A comparison of Debye temperature, Young's modulus and elastic constant C44 across crystals of four elements

For this report I calculated the Debye temperature, Young's modulus and elastic constant C44 of 7 crystals of four elements, using MACE-MPA-0 in MACE 0.3.16, and the results are gathered in the table below.

| crystal | structure | elastic Debye temperature (K) | Young's modulus (GPa) | C44 (GPa) |
|---|---|---|---|---|
| HfTi2V2N5 | R3m | 612 | 303.34 | 143.18 |
| MnCoRuSi | F-43m | 510 | 266.74 | 127.16 |
| BaCaNb2O6 | P4mm | 474 | 168.16 | 41.68 |
| MnFePdSi | F-43m | 354 | 132.68 | 75.62 |
| Co2PdIrSi8 | P4/mmm | 342 | 104.73 | 56.88 |
| Sn2Pb3Se4S | R3m | 187 | 53.76 | 31.36 |
| Zn4CdHg3Se8 | R3m | 183 | 44.48 | 14.39 |

Every crystal holds the same position in the ranking by Young's modulus as in the ranking by Debye temperature.